The mean nearest-neighbour distance and density of states near the Fermi level shown for these 9 single layers that contain selenium are calculated values, obtained with PBEsol in VASP 6.6.1.

| crystal | mean nearest-neighbour distance (Å) | DOS within 0.2 eV of the Fermi level (states/eV per atom) |
|---|---|---|
| ZrSnTeSe3 | 2.691 | 0.2 |
| ReW3Te2Se6 | 2.541 | 0.2 |
| HfSn2Te4SeS | 2.729 | 0.2 |
| YNbSe6 | 2.584 | 0.3 |
| ZrNbSnSe6 | 2.621 | 0.3 |
| W2Sn2Te3SeS4 | 2.523 | 0.4 |
| NbSnSe4 | 2.611 | 0.4 |
| TiWSeS3 | 2.419 | 0.5 |
| WTeSe6 | 2.466 | 0.6 |

In most rows, density of states near the Fermi level and mean nearest-neighbour distance pull in opposite directions: a higher density of states near the Fermi level usually comes with a smaller mean nearest-neighbour distance. The rule does not hold for every pair. ZrNbSnSe6 has a higher density of states near the Fermi level than ReW3Te2Se6 (0.3 states/eV per atom against 0.2 states/eV per atom), yet a larger mean nearest-neighbour distance (2.621 Å against 2.541 Å). Of all the crystals listed, HfSn2Te4SeS has the largest mean nearest-neighbour distance (2.729 Å) and TiWSeS3 the smallest mean nearest-neighbour distance (2.419 Å).